Calculated band gaps of crystals of space group P3m1 that contain nitrogen

The following values of the band gaps refer to 21 crystals of space group P3m1 that contain nitrogen and were obtained from HSE06 calculations performed with VASP 6.6.1. Relaxation of the crystal structures had been carried out beforehand with PBEsol. The mean atomic mass in the table is not a result of the calculations but follows directly from the chemical formula.

| crystal | mean atomic mass (u) | band gap (eV) |
|---|---|---|
| ZrHfCrN3 | 61 | 0.00 |
| AlGaSbN | 58 | 0.00 |
| AlSb2P2N | 58 | 0.00 |
| InBAsN | 54 | 0.00 |
| ScIn2N3 | 53 | 1.67 |
| ZrHfTi4N6 | 45 | 0.00 |
| InBPN | 43 | 0.72 |
| AlGaInN3 | 42 | 1.97 |
| B2SbN | 39 | 0.00 |
| ZrHfSi4N6 | 39 | 0.00 |
| AlGa5N6 | 38 | 3.48 |
| ScGa2N3 | 38 | 3.22 |
| Al4Ga2P5N | 35 | 0.64 |
| AlBAsN | 32 | 1.22 |
| Al5InN6 | 28 | 2.63 |
| Al2InB3N6 | 24 | 1.80 |
| ScAl2N3 | 23 | 4.20 |
| ScAl3N4 | 23 | 4.38 |
| ScAl5N6 | 22 | 4.34 |
| AlBPN | 21 | 2.03 |
| ScB2N3 | 18 | 2.53 |

Taken as a whole, the data suggest that a larger band gap is usually accompanied by a lower mean atomic mass. AlGaInN3 and Al4Ga2P5N illustrate that the relation is not strict: AlGaInN3 has the larger band gap of the two (1.97 eV against 0.64 eV), yet the higher mean atomic mass (42 u against 35 u).

A further exception is ScIn2N3, whose band gap is larger than that of B2SbN (1.67 eV against 0.00 eV), yet whose mean atomic mass, at 53 u, is higher than the 39 u found for B2SbN. The series ScB2N3 2.53 eV, ScAl2N3 4.20 eV, ScGa2N3 3.22 eV, ScIn2N3 1.67 eV differs only in one element, taken from successive rows of the same group, but the band gap shows no monotonic trend along it. Of the crystals listed, 6 contain scandium. Their band gap averages 3.39 eV, while the remaining crystals average 0.97 eV. These results do not indicate whether every crystal listed can be prepared. Some of them have not been made and exist only in calculations.